In this exercise we look at 19 crystals that contain nitrogen. Their mean nearest-neighbour distance and density of states at the Fermi level were calculated with PBE, using VASP 6.6.1, and are listed in the table.

| crystal | structure | mean nearest-neighbour distance (Å) | DOS at the Fermi level (states/eV per atom) |
|---|---|---|---|
| B2SbN | P3m1 | 1.795 | 0.241 |
| Sc3B2N5 | C2/m | 1.866 | 0.117 |
| VN | zinc blende | 1.926 | 1.182 |
| VN | P-62m | 1.933 | 0.312 |
| NbN | wurtzite | 1.982 | 0.290 |
| V5CN4 | I4/m | 2.022 | 0.774 |
| VN | P4/nmm | 2.044 | 0.779 |
| Ti5CN4 | I4/m | 2.114 | 0.379 |
| TaV2MoCN3 | P3m1 | 2.121 | 0.282 |
| TaV2WCN3 | P3m1 | 2.125 | 0.234 |
| HfMo3N4 | P4/mmm | 2.150 | 0.664 |
| HfTiN2 | Pmmn | 2.184 | 0.300 |
| MoN | WC type | 2.188 | 0.550 |
| NbN | rock salt | 2.209 | 0.435 |
| HfRuN2 | P-3m1 | 2.220 | 0.748 |
| HfWN2 | P-3m1 | 2.229 | 0.182 |
| HfMoN2 | P-3m1 | 2.231 | 0.247 |
| ZrN | rock salt | 2.298 | 0.346 |
| PrN | rock salt | 2.535 | 1.663 |

In this table, no clear link between the density of states at the Fermi level and the mean nearest-neighbour distance can be seen. The density of states at the Fermi level ranges from 0.117 states/eV per atom for Sc3B2N5 to 1.663 states/eV per atom for PrN.